### Density and electronic permittivity of crystals that contain fluorine

For this table we took 15 crystals that contain fluorine and ran r2SCAN calculations in the unnamed plane-wave code to get their density and electronic permittivity.

\begin{tabular}{lrr}
\hline
crystal & density (g/cm³) & electronic relative permittivity \\
\hline
CaSiF6 (Fm-3m) & 2.5 & 1.784 \\
K2SiF6 (Fm-3m) & 2.8 & 1.863 \\
RbPF6 (R-3) & 3.4 & 1.887 \\
CaTiF6 (Fm-3m) & 2.4 & 2.050 \\
RbCaF3 (cubic perovskite) & 3.4 & 2.078 \\
SrF2 (fluorite) & 4.3 & 2.159 \\
RbBiF6 (R-3) & 5.1 & 2.218 \\
CsBe2BO3F2 (R32) & 3.4 & 2.237 \\
CsCaF3 (cubic perovskite) & 4.1 & 2.272 \\
RbCdF3 (cubic perovskite) & 4.9 & 2.302 \\
CaF2 (Pnma) & 3.5 & 2.330 \\
CsZnF3 (cubic perovskite) & 5.7 & 2.641 \\
In2SiF6 (Fm-3m) & 4.1 & 2.858 \\
Sr2CdSe2F2 (P-4m2) & 5.1 & 4.435 \\
Cd4H5F3 (P-43m) & 6.0 & 5.311 \\
\hline
\end{tabular}

We saw electronic permittivity follow density in the main, so that a higher density usually went with a higher electronic permittivity. An exception we marked was RbBiF6. Its density of 5.1 g/cm³ was higher than the 3.5 g/cm³ of CaF2, but its electronic permittivity of 2.218 came out lower than the 2.330 of CaF2. RbCdF3 and In2SiF6 broke the pattern too: RbCdF3 had the higher density, 4.9 g/cm³ against 4.1 g/cm³, yet its electronic permittivity was lower, 2.302 against 2.858. The 3 crystals that contain cadmium had a mean electronic permittivity of 4.016, compared with 2.198 for the others. Of all the crystals, Cd4H5F3 had the highest electronic permittivity, 5.311, and CaSiF6 had the lowest electronic permittivity, 1.784.